Exercise on crystals of space group C2 that contain sulfur: mean nearest-neighbour distance, density and band gap

For this exercise we calculated the mean nearest-neighbour distance, density and band gap of 7 crystals of space group C2 that contain sulfur with r2SCAN, using VASP, and collected the results in the table.

| crystal | mean nearest-neighbour distance (Å) | density (g/cm³) | band gap (eV) |
|---|---|---|---|
| In2Ag2Te3S | 2.63 | 5.69 | 0.6 |
| ZrSeS | 2.61 | 4.44 | 0.4 |
| In2Cu2Te3S | 2.47 | 5.76 | 0.4 |
| AlAgTeS | 2.45 | 4.81 | 1.6 |
| AlGa3Cd2S8 | 2.31 | 3.74 | 2.9 |
| Ge2SnS6 | 2.25 | 3.39 | 2.0 |
| SiGeSe2S2 | 2.20 | 3.53 | 2.1 |

Of the crystals in the table, In2Ag2Te3S has the largest mean nearest-neighbour distance, 2.63 Å, and SiGeSe2S2 has the smallest, 2.20 Å. In most cases, the crystal with the higher density also has the larger mean nearest-neighbour distance. A counterexample is found in In2Cu2Te3S and In2Ag2Te3S: 5.76 g/cm³ against 5.69 g/cm³ in density, so In2Cu2Te3S has the higher density, but 2.47 Å against 2.63 Å in mean nearest-neighbour distance, so its mean nearest-neighbour distance is smaller.